Each row below is one of 6 crystals of space group P6_3/mmc, with its minimum optical phonon frequency, elastic constant C44 and minimum direct gap as calculated by the unnamed code using r2SCAN+rVV10.

\begin{tabular}{lrrr}
\hline
crystal & min. optical phonon at Γ (cm⁻¹) & C44 (GPa) & minimum direct gap (eV) \\
\hline
InTe & 16 & 8 & 0.8 \\
WTe2 & 22 & 19 & 1.1 \\
WSe2 & 22 & 16 & 1.6 \\
MoTe2 & 24 & 18 & 1.1 \\
WS2 & 25 & 16 & 1.9 \\
MoSe2 & 25 & 16 & 1.5 \\
\hline
\end{tabular}

Knowing the elastic constant C44 of a crystal here tells you little about its minimum optical phonon frequency. The elastic constant C44 spans from 8 GPa for InTe up to 19 GPa for WTe2.